Nitrogen interstitials and their calculated maximum shift of a host atom and defect formation energy

The table below lists the maximum shift of a host atom and defect formation energy of 8 nitrogen interstitials, all calculated with MACE-MPA-0 in MACE.

| crystal | crystal structure | defect | max. shift of a host atom (Å) | defect formation energy (eV) |
|---|---|---|---|---|
| PdPt3Si4 | Pm | N interstitial, cell of 33 atoms | 0.447 | 0.615 |
| TaNbN2 | Imm2 | N interstitial, cell of 33 atoms | 0.647 | 3.261 |
| MoN | P6_3/mmc | N interstitial, cell of 33 atoms | 0.728 | 4.529 |
| Nb4CN2 | I-4m2 | N interstitial, cell of 36 atoms | 0.057 | -1.093 |
| Sb | R-3m | N interstitial, cell of 33 atoms | 0.694 | 2.148 |
| Ge | Pm-3m | N interstitial, cell of 33 atoms | 0.086 | 2.700 |
| HfTiN | Pmn2_1 | N interstitial, cell of 25 atoms | 0.113 | -3.124 |
| Al3CuPt | P3m1 | N interstitial, cell of 31 atoms | 0.329 | -0.398 |

The maximum shift of a host atom is largest for the N interstitial in MoN, at 0.728 Å, and smallest for the N interstitial in Nb4CN2, at 0.057 Å. In general, a higher defect formation energy goes along with a larger maximum shift of a host atom in this set. The tendency does not hold for every pair. The N interstitial in Ge has the higher defect formation energy (2.700 eV against 0.615 eV for the N interstitial in PdPt3Si4), yet its maximum shift of a host atom of 0.086 Å is smaller than that of the N interstitial in PdPt3Si4, at 0.447 Å. Only neutral defects are treated, and the energies assume that atoms are exchanged with the pure elements.